Crystals with the Heusler structure: lattice parameter a and elastic constant C11

The lattice parameter a and elastic constant C11 of 10 crystals with the Heusler structure in this table come from PBEsol calculations in VASP 6.6.1.

<table>
<tr><th>crystal</th><th>a (Å)</th><th>C11 (GPa)</th></tr>
<tr><td>LiPd2Si</td><td>5.876</td><td>185</td></tr>
<tr><td>TiGaCu2</td><td>5.940</td><td>174</td></tr>
<tr><td>Ga2RhRu</td><td>5.978</td><td>363</td></tr>
<tr><td>MgNi2Sn</td><td>6.094</td><td>163</td></tr>
<tr><td>Li2CdSi</td><td>6.257</td><td>52</td></tr>
<tr><td>LiGa2Ag</td><td>6.313</td><td>68</td></tr>
<tr><td>Li2CdGe</td><td>6.342</td><td>52</td></tr>
<tr><td>Li2CdSn</td><td>6.614</td><td>48</td></tr>
<tr><td>Li2CdPb</td><td>6.735</td><td>47</td></tr>
<tr><td>Ac2ZnGe</td><td>7.667</td><td>74</td></tr>
</table>

The lattice parameter a and the elastic constant C11 tend to move in opposite directions: a larger lattice parameter a mostly comes with a lower elastic constant C11. Compare Ac2ZnGe and Li2CdSi: the lattice parameter a is larger for Ac2ZnGe (7.667 Å, against 6.257 Å), but the elastic constant C11 is higher (74 GPa, against 52 GPa).

Split by whether they contain cadmium, the crystals give mean elastic constant C11 values of 50 GPa (4 crystals) and 171 GPa (the rest). The elastic constant C11 is highest for Ga2RhRu, at 363 GPa, and lowest for Li2CdPb, at 47 GPa.